The density of states near the Fermi level and work function of films with (101) faces

In this table you will find 6 films with (101) faces. I computed their density of states near the Fermi level and work function with PBEsol, running VASP 6.6.1.

\begin{tabular}{lrrrr}
\hline
crystal & crystal structure & film & DOS within 0.2 eV of the Fermi level (states/eV per atom) & work function (eV) \\
\hline
Th4CuAg(101) & – & 9 Å, Ag at the surface & 1.324 & 3.48 \\
Ta2Si(101) & I4/mcm & 3.9 Å & 0.862 & 4.20 \\
Al4CuRh(101) & – & 8 Å, Rh at the surface & 0.441 & 4.71 \\
NiRuSi4(101) & – & 13 Å, Si at the surface & 0.328 & 5.04 \\
Cd2Hg3(101) & – & 12 Å, Cd at the surface & 0.297 & 4.20 \\
BaIr2P2(101) & I4/mmm & 7.5 Å & 0.261 & 3.95 \\
\hline
\end{tabular}

The work function ranges from 3.48 eV for Th4CuAg(101) up to 5.04 eV for NiRuSi4(101). A plot of density of states near the Fermi level against work function for these crystals would show no clear trend.